# The band gaps of crystals of four elements as calculated

The band gaps shown in the table for 11 crystals of four elements are not measured but computed, using r2SCAN as implemented in GPAW 26.7.0. It should be kept in mind that the geometries come from a prior relaxation with PBEsol. The mean atomic mass given in the table is not a result of the calculations but follows directly from the chemical formula.

```
crystal             band gap (eV)  mean atomic mass (u)
YSc2InN4 (I4/mmm)            1.00                    44
Li3Ag3BrCl5 (P3m1)           2.12                    50
TiNiSiGe (Pm)                0.00                    52
Hg4Te2SeS (Pm)               0.00                   146
TaWMoP3 (P-6)                0.00                    92
Al2Ga3AsP4 (Cm)              1.79                    46
CuAgAuBi (P3m1)              0.00                   144
TaNbW2Mo2 (Amm2)             0.00                   139
Na2MgZnAs2 (P-4m2)           1.10                    48
SrGaSiH (P3m1)               0.62                    47
In3SbAsP (Cm)                0.16                    95
```

A general trend links the two properties, in that a larger band gap usually comes with a lower mean atomic mass. A counterexample is provided by Li3Ag3BrCl5, whose band gap of 2.12 eV is larger than the 1.00 eV of YSc2InN4, while its mean atomic mass (50 u) is nevertheless higher than the 44 u of YSc2InN4.